### How crystals that contain beryllium compare in Young's modulus, volume per atom and bulk modulus

For 12 crystals that contain beryllium, we calculate the Young's modulus, volume per atom and bulk modulus with PBEsol, running the calculations in Quantum ESPRESSO 7.5, and collect the results in the table below. One column, the mean atomic mass, stands apart: the formula determines it, not the calculations.

```
crystal            Young's modulus (GPa)  mean atomic mass (u)  volume per atom (Å³)  bulk modulus (GPa)
Ca2BeN2 (I4/mmm)                     111                  23.4                  14.2                92.5
BeSe (wurtzite)                      130                  44.0                  16.8                80.4
Zn2BeS3 (Imm2)                       109                  39.3                  17.4                84.8
BeAlCo2 (Heusler)                    302                  38.5                   9.9               201.2
BeH2 (rutile)                        162                   3.7                   5.6                86.6
BeCd3Te4 (P-43m)                      47                 107.1                  30.9                45.8
TiBe (CsCl type)                     195                  28.4                  12.3               131.9
BeS (zinc blende)                    162                  20.5                  14.2                97.2
ZnBe3O4 (Amm2)                       210                  19.6                   8.4               177.7
ZnBeHgTe3 (P3m1)                      56                 109.6                  28.1                49.4
ZnBeSe2 (R3m)                         95                  58.1                  19.6                71.3
BeMoO4 (F-43m)                        74                  28.2                  19.7                85.8
```

Crystals with a higher bulk modulus mostly have a higher Young's modulus as well. The trend does not hold for BeMoO4 and BeSe. The bulk modulus of BeMoO4 (85.8 GPa) exceeds that of BeSe (80.4 GPa), while the Young's modulus of BeMoO4 (74 GPa) is lower than the 130 GPa of BeSe. BeAlCo2 has the highest bulk modulus in the table, 201.2 GPa, while BeCd3Te4 has the lowest, 45.8 GPa.